Calculated formation energy and minimum optical phonon frequency of crystals of space group P3m1 that contain sulfur

The calculations used rev-vdW-DF2 as implemented in CP2K. They were carried out for 7 crystals of space group P3m1 that contain sulfur. The table gives the resulting formation energy and minimum optical phonon frequency. The mean atomic mass was taken from the formula. The calculations do not affect it.

\begin{tabular}{lrrr}
\hline
crystal & formation energy (eV/atom) & mean atomic mass (u) & min. optical phonon at Γ (cm⁻¹) \\
\hline
WMoTe3S & -0.30 & 116 & 23.2 \\
Mo4Te5SeS2 & -0.41 & 97 & 13.3 \\
PtSnS4 & -0.47 & 74 & 30.4 \\
ZnHgS2 & -0.50 & 83 & -26.6 \\
TaPtSnS6 & -0.73 & 76 & 23.1 \\
Ti2Se3S & -1.14 & 61 & 33.2 \\
TiSeS & -1.35 & 53 & 126.1 \\
\hline
\end{tabular}

Sorted by minimum optical phonon frequency, the table starts with ZnHgS2 at −26.6 cm⁻¹. It ends with TiSeS at 126.1 cm⁻¹. The minimum optical phonon frequency and the mean atomic mass tend to move in opposite directions. This holds for most entries. WMoTe3S does not fit this pattern when set beside ZnHgS2. Its minimum optical phonon frequency is higher, 23.2 cm⁻¹ against −26.6 cm⁻¹. Its mean atomic mass is higher, 116 u against 83 u. Split the table into the 3 crystals that contain selenium and the others. The mean minimum optical phonon frequency is 57.5 cm⁻¹ in the first group. It is 12.5 cm⁻¹ in the second. In the table, a minus sign marks a frequency as imaginary. Any imaginary frequency means the structure is not stable as given.